**Table of ionisation energy, electron affinity and band gap, films that contain lead**

The table below lists the ionisation energy, electron affinity and band gap of 7 films that contain lead, calculated with PBEsol in Quantum ESPRESSO.

| crystal | crystal structure | film | ionisation energy (eV) | electron affinity (eV) | band gap (eV) |
|---|---|---|---|---|---|
| SrPbF4(001) | – | 8 Å, Sr at the surface | 6.298 | 1.818 | 4.480 |
| CsPbBr3(010) | Pnma | 9.1 Å | 5.911 | 2.725 | 3.187 |
| GePbSe2(110) | – | 9 Å, Ge at the surface | 5.203 | 4.625 | 0.578 |
| MgPbSeS(11-20) | R3m | 8.0 Å | 5.084 | 3.348 | 1.736 |
| Pb5TeSe4(110) | C2/m | 8.2 Å | 4.701 | 3.759 | 0.942 |
| PbSe(001) | rock salt | 6.1 Å | 4.385 | 3.259 | 1.125 |
| BaSn2PbS4(010) | C2/m | 8.4 Å | 4.047 | 2.614 | 1.432 |

Of the crystals in the table, SrPbF4(001) has the largest band gap (4.480 eV) and GePbSe2(110) the smallest (0.578 eV). Crystals with a larger electron affinity tend to have a smaller band gap. CsPbBr3(010) and BaSn2PbS4(010) run against this tendency. CsPbBr3(010) has the larger electron affinity of the two (2.725 eV against 2.614 eV), yet its band gap is larger (3.187 eV against 1.432 eV). Averaged over the 4 crystals that contain selenium, the band gap is 1.095 eV. For the others the average is 3.033 eV.